In UPET, we ran PET-OMAD-S calculations on 7 crystals of space group Im-3m that contain iridium. The table holds the resulting Poisson's ratio, lattice parameter a and Young's modulus.

| crystal | Poisson's ratio | a (Å) | Young's modulus (GPa) |
|---|---|---|---|
| Y4Cu3Ir | 0.31 | 6.816 | 102 |
| Y4CuIr3 | 0.36 | 6.782 | 97 |
| Sc3AlIr4 | 0.30 | 6.274 | 219 |
| ScAl3Ir4 | 0.27 | 6.077 | 292 |
| AlGa3Ir4 | 0.34 | 6.022 | 214 |
| Al3GaIr4 | 0.31 | 5.992 | 264 |
| Al4RhIr3 | 0.28 | 5.969 | 284 |

The highest Poisson's ratio in the table belongs to Y4CuIr3 and the lowest Poisson's ratio to ScAl3Ir4. In most cases, the crystals whose Poisson's ratio is higher are those whose Young's modulus is lower. AlGa3Ir4 and Y4Cu3Ir go against this tendency. The Poisson's ratio is 0.34 for AlGa3Ir4 and 0.31 for Y4Cu3Ir, so it is higher for AlGa3Ir4, but the Young's modulus of AlGa3Ir4 is higher: 214 GPa compared with 102 GPa.